Point defects in crystals that contain calcium, distance to the site's neighbours and change in volume per atom

Here you find 9 point defects in crystals that contain calcium, each with its distance to the site's neighbours and change in volume per atom. These numbers come from PBE calculations run in GPAW.

```
crystal,crystal structure,defect,mean distance to neighbours (Å),change in volume (%)
CaAl2,cubic Laves,25% Zr,3.26,-5.562
SrCa2MgPb2,Pmn2_1,25% Ga,3.12,-3.256
CaCdPCl,Pmm2,12.5% S,2.65,-0.672
CaB6,Pm-3m,"Sr-doped, cell of 56 atoms",3.06,0.458
Ca3SiO,Imma,16.7% In,2.69,0.706
CaPd2Ge2,I4/mmm,"Bi-doped, −1.5% biaxial strain in the (001) plane, cell of 25 atoms",2.77,2.319
CaCdF4,P4/mmm,"Y-doped, cell of 24 atoms",2.28,3.556
SrCaAl4Si4,P2/m,25% In,2.67,3.718
CaCd5O6,C2/m,"S-doped, cell of 24 atoms",2.57,4.674
```

Of all crystals here, CaAl2 with 25% Zr comes out with the smallest change in volume per atom, -5.562 %. At the other end is S-doped CaCd5O6, with 4.674 %. In most cases, the crystal with the larger distance to the site's neighbours has the smaller change in volume per atom. This does not hold for Bi-doped CaPd2Ge2 and CaCdPCl with 12.5% S. The distance to the site's neighbours of Bi-doped CaPd2Ge2 is larger (2.77 Å against 2.65 Å), but its change in volume per atom of 2.319 % is larger than the -0.672 % of CaCdPCl with 12.5% S. Compare CaCdPCl with 12.5% S and SrCaAl4Si4 with 25% In: with a distance to the site's neighbours of 2.65 Å and 2.67 Å, they are very close, yet the change in volume per atom is -0.672 % for one and 3.718 % for the other.